Results for crystals of space group C222: density, bulk modulus and mean nearest-neighbour distance

The table lists the density, bulk modulus and mean nearest-neighbour distance of 11 crystals of space group C222, calculated with PET-OMAD-S in UPET. The mean atomic mass in the table is fixed by the formula of each crystal, so no calculation is needed for it.

| crystal | density (g/cm³) | mean atomic mass (u) | bulk modulus (GPa) | mean nearest-neighbour distance (Å) |
|---|---|---|---|---|
| In3SbP2 | 5.2 | 88 | 55 | 2.6000 |
| SrCa3Si8 | 2.9 | 36 | 60 | 2.5587 |
| Si4Ge6SnPb | 5.1 | 73 | 63 | 2.4584 |
| Al8Cu3Pt | 5.6 | 50 | 110 | 2.5309 |
| ZrHf2MoSi8 | 7.0 | 64 | 144 | 2.5825 |
| Ti2NbVSi8 | 4.7 | 39 | 151 | 2.5015 |
| TiTa2Si6 | 7.5 | 64 | 165 | 2.5449 |
| ZrTaMo2Si8 | 6.7 | 57 | 171 | 2.5470 |
| Ta2WSi6 | 9.4 | 79 | 190 | 2.5498 |
| W2MoSi6 | 8.8 | 70 | 211 | 2.5564 |
| Nb8CN5 | 8.3 | 59 | 265 | 2.1519 |

With 265 GPa, the bulk modulus of Nb8CN5 is the highest in the table. The bulk modulus of In3SbP2, 55 GPa, is the lowest. There is a general trend in the table. When the density is higher, the bulk modulus is in most cases higher as well. Compare In3SbP2 with Ti2NbVSi8: the density is higher for In3SbP2 (5.2 g/cm³) than for Ti2NbVSi8 (4.7 g/cm³), while the bulk modulus of In3SbP2 (55 GPa) is lower than that of Ti2NbVSi8 (151 GPa). This is an exception to the tendency.